## Calculated density and mean nearest-neighbour distance of crystals of space group Pnma

For 20 crystals of space group Pnma, the density and mean nearest-neighbour distance were calculated with PET-OMat-S+D3(BJ), using UPET. The results are gathered in the table below. The mean atomic mass in the table is not a result of the calculations. It follows directly from the formula.

| crystal | mean atomic mass (u) | density (g/cm³) | mean nearest-neighbour distance (Å) |
|---|---|---|---|
| As2Se3 | 77.4 | 5.4 | 2.479 |
| LiVPO5 | 21.1 | 3.3 | 1.644 |
| ScSbSe3 | 80.7 | 5.8 | 2.682 |
| TaAgS3 | 77.0 | 5.9 | 2.377 |
| MoTeSe | 100.8 | 7.5 | 2.590 |
| SrZrO3 | 45.4 | 5.4 | 2.185 |
| CaH2 | 14.0 | 2.1 | 2.263 |
| SbSeBr | 93.5 | 5.5 | 2.760 |
| Li3VO4 | 17.0 | 2.6 | 1.810 |
| CaMgSi | 30.8 | 2.3 | 2.823 |
| Cs3LiGe4 | 87.0 | 4.2 | 3.000 |
| Li3PO4 | 14.5 | 2.5 | 1.686 |
| CaZrS3 | 45.5 | 3.6 | 2.577 |
| BiSCl | 92.2 | 6.1 | 2.724 |
| SrH2 | 29.9 | 3.5 | 2.452 |
| NbPO5 | 29.1 | 3.2 | 1.644 |
| Bi2Se3 | 131.0 | 8.0 | 2.821 |
| BaH2 | 46.4 | 4.3 | 2.651 |
| LaLuSe3 | 110.2 | 6.9 | 2.789 |
| MgAl2S4 | 29.5 | 2.6 | 2.309 |

If we compare the mean nearest-neighbour distance with the mean atomic mass, we see a general tendency for a larger mean nearest-neighbour distance to come with a higher mean atomic mass. An exception is CaMgSi. Its mean nearest-neighbour distance (2.823 Å) is larger than that of MoTeSe (2.590 Å), while its mean atomic mass (30.8 u) is lower than that of MoTeSe (100.8 u). MoTeSe and CaZrS3 have nearly the same mean nearest-neighbour distance (2.590 Å and 2.577 Å), but clearly different mean atomic masses: 100.8 u and 45.5 u. A clear trend appears in CaH2 2.263 Å, SrH2 2.452 Å, BaH2 2.651 Å, where only one element changes down a group: the mean nearest-neighbour distance increases from each crystal to the next.